The table lists the mean nearest-neighbour distance and surface energy of 10 films with (100) faces that contain antimony. All values were calculated with MACE-MPA-0 in MACE 0.3.16.

```
crystal         crystal structure    film  mean nearest-neighbour distance (Å)  surface energy (J/m²)
Sb2Te3(100)                  Immm   4.3 Å                               2.8033                   0.15
BiSbTe3(100)                 Immm   4.6 Å                               2.8540                   0.17
KCdSb(100)                 P4/nmm  14.4 Å                               3.1560                   0.37
AlGa2Sb3(100)                Imm2   4.4 Å                               2.6447                   0.41
MgAgSb(100)                P4/nmm   6.7 Å                               2.7943                   0.52
Ga3SbAsP(100)                Imm2   6.2 Å                               2.4421                   0.53
Al5Sb3As2(100)              I-4m2   8.5 Å                               2.5446                   0.53
Ga5Sb4As(100)                 I-4  19.0 Å                               2.6134                   0.61
PaSb2(100)                 P4/nmm   4.3 Å                               3.0495                   0.80
YScSb(100)                 P4/nmm   4.3 Å                               3.0094                   1.01
```

Across the table, the surface energy is highest for YScSb(100) and lowest for Sb2Te3(100). The two values are 1.01 J/m² and 0.15 J/m². Within this table, the surface energy and the mean nearest-neighbour distance show no evident correlation.